Results: density of states near the Fermi level and mean nearest-neighbour distance of crystals that contain antimony

The table below lists the density of states near the Fermi level and mean nearest-neighbour distance of 17 crystals that contain antimony, all calculated with r2SCAN in VASP.

| crystal | structure | DOS within 0.2 eV of the Fermi level (states/eV per atom) | mean nearest-neighbour distance (Å) |
|---|---|---|---|
| GaCu6Sb | Pmm2 | 0.259 | 2.58 |
| ThSb | CsCl type | 0.924 | 3.35 |
| Ga3In2Sb5 | R3m | 0.022 | 2.70 |
| Al4Bi2SbP | P3m1 | 0.025 | 2.59 |
| Mg6PdSb | Amm2 | 0.406 | 2.86 |
| AlSb | R-3m | 0.505 | 3.10 |
| BiSbO4 | P-4m2 | 0.195 | 2.16 |
| SnSb | P6/mmm | 0.492 | 3.08 |
| Nb2Cd3Sb4 | P-43m | 0.747 | 2.75 |
| GaInSb2N4 | Pm | 0.058 | 2.00 |
| BiSbTe2Se | Imm2 | 0.601 | 2.99 |
| Ga2In3Sb4As | R3m | 0.027 | 2.67 |
| GaInSbP3 | P3m1 | 0.149 | 2.50 |
| HgPd2Sb | Heusler | 0.370 | 2.87 |
| In3Ag3BiSb | Pm | 0.406 | 2.84 |
| VSb3N5 | Cm | 0.234 | 1.98 |
| MnSb | NiAs type | 0.402 | 2.80 |

Broadly speaking, crystals whose mean nearest-neighbour distance is larger mostly have a higher density of states near the Fermi level too. This does not hold for Ga3In2Sb5 and VSb3N5. The mean nearest-neighbour distance of Ga3In2Sb5 is larger (2.70 Å against 1.98 Å), but its density of states near the Fermi level of 0.022 states/eV per atom is lower than the 0.234 states/eV per atom of VSb3N5. ThSb has the largest mean nearest-neighbour distance in the table, at 3.35 Å, while VSb3N5 has the smallest mean nearest-neighbour distance, at 1.98 Å.